# Antimony vacancies in crystals that contain phosphorus: outward shift of the neighbours and maximum shift of a host atom

Listed below are 15 antimony vacancies in crystals that contain phosphorus with their outward shift of the neighbours and maximum shift of a host atom. These are calculated values, obtained with r2SCAN in VASP 6.6.1.

| crystal | crystal structure | defect | mean outward shift of neighbours (Å) | max. shift of a host atom (Å) |
|---|---|---|---|---|
| AlInSbP | P3m1 | Sb vacancy, cell of 35 atoms | -0.2 | 0.607 |
| Mg3Sb2P4 | P-43m | Sb vacancy (site 1 of 2), cell of 35 atoms | 0.0 | 0.159 |
| Al3Sb2P | Imm2 | Sb vacancy, cell of 29 atoms | -0.2 | 0.681 |
| Al4Sb2AsP | R3m | Sb vacancy (site 1 of 2), cell of 31 atoms | -0.2 | 0.424 |
| InB4Sb4P | I-4 | Sb vacancy, cell of 29 atoms | 0.0 | 2.448 |
| In5Sb2P3 | Cm | Sb vacancy (site 2 of 2), cell of 29 atoms | -0.4 | 0.592 |
| Al5GaSb2P4 | Cm | Sb vacancy (next to 4 Al), cell of 23 atoms | -0.2 | 0.832 |
| AlIn3SbP3 | R3m | Sb vacancy, cell of 31 atoms | -0.3 | 0.524 |
| Al3SbAsP | P3m1 | Sb vacancy, cell of 23 atoms | -0.2 | 0.444 |
| Al4SbAs2P | Pmm2 | Sb vacancy, cell of 31 atoms | -0.2 | 0.629 |
| Al4Bi2SbP | P3m1 | Sb vacancy, cell of 31 atoms | -0.7 | 2.751 |
| In2SbP | P3m1 | Sb vacancy (site 2 of 2), cell of 31 atoms | -0.3 | 0.558 |
| Al3Ga2Sb4P | R3m | Sb vacancy (next to 1 Al and 3 Ga), cell of 29 atoms | -0.5 | 0.855 |
| Al7Sb2As2P3 | R3m | Sb vacancy (site 1 of 2), cell of 55 atoms | -0.2 | 0.445 |
| In4Sb3P | Pmm2 | Sb vacancy (site 2 of 2), cell of 31 atoms | -0.1 | 0.725 |

There is no evident connection between the outward shift of the neighbours and the maximum shift of a host atom among these crystals.